Using UPET at the PET-OMAD-S level, we computed the maximum zone-centre phonon frequency without LO shift and entropy at 298 K of 11 crystals of space group P2_1/c. The table collects these results.

| crystal | max. phonon at Γ, no LO shift (cm⁻¹) | entropy at 298 K (J/(K·mol of atoms)) |
|---|---|---|
| HfO2 | 750.6 | 19 |
| TiO2 | 772.6 | 14 |
| ZrO2 | 725.5 | 17 |
| RuAsS | 448.8 | 23 |
| OsAsS | 465.6 | 25 |
| OsP4 | 504.3 | 20 |
| HfS2 | 390.8 | 30 |
| FeAsS | 459.8 | 21 |
| HfSe2 | 235.8 | 38 |
| CdP4 | 459.6 | 30 |
| RuP4 | 498.3 | 19 |

No crystal in the table exceeds TiO2 in maximum zone-centre phonon frequency without LO shift (772.6 cm⁻¹), and none falls below HfSe2 (235.8 cm⁻¹). In most cases, the crystal with the higher entropy at 298 K has the lower maximum zone-centre phonon frequency without LO shift. Compare HfO2 with ZrO2. Although HfO2 has the higher entropy at 298 K of the two (19 J/(K·mol of atoms) against 17 J/(K·mol of atoms)), its maximum zone-centre phonon frequency without LO shift of 750.6 cm⁻¹ is higher than the 725.5 cm⁻¹ of ZrO2.